Calculated bulk modulus and lattice parameter c for crystals of space group P31m

The table lists the bulk modulus and lattice parameter c of 17 crystals of space group P31m, all calculated with PBE in the unnamed plane-wave code.

```
crystal        bulk modulus (GPa)   c (Å)
In6SbAs2P3                  50.37  7.1349
Mg3Zn3TeSe3S2               50.59  6.7473
Hg6Te2SeS3                  41.21  7.2600
Zn6Te3SeS2                  50.80  6.8042
B6P5N                      181.50  5.1357
In6Sb2AsP3                  47.46  7.2305
Zn6Te3Se2S                  49.59  6.8568
Al3In3Sb2AsP3               54.52  7.0188
Zn6Te2SeS3                  55.14  6.6613
Al2GaIn3As3P3               60.96  6.8137
GaIn5As3P3                  55.03  6.9649
Mg6Te2SeS3                  43.84  6.8957
Zr3HfNb2C3N3               250.67  5.4875
GaIn2B3P3N3                133.86  5.6075
AlIn5N6                    132.33  5.6555
Al3In3SbAs3P2               58.18  6.9160
Cd6Te2SeS3                  43.73  7.1778
```

Crystals with a larger lattice parameter c mostly have a lower bulk modulus. Al3In3SbAs3P2 and Mg3Zn3TeSe3S2 go against this tendency. Al3In3SbAs3P2 has the larger lattice parameter c (6.9160 Å against 6.7473 Å), yet its bulk modulus, 58.18 GPa, is higher than that of Mg3Zn3TeSe3S2, 50.59 GPa. Likewise, Al3In3Sb2AsP3 has a larger lattice parameter c than Zn6Te3Se2S (7.0188 Å against 6.8568 Å), and still its bulk modulus is higher: 54.52 GPa for Al3In3Sb2AsP3, 49.59 GPa for Zn6Te3Se2S. The bulk modulus spans from 41.21 GPa for Hg6Te2SeS3 to 250.67 GPa for Zr3HfNb2C3N3.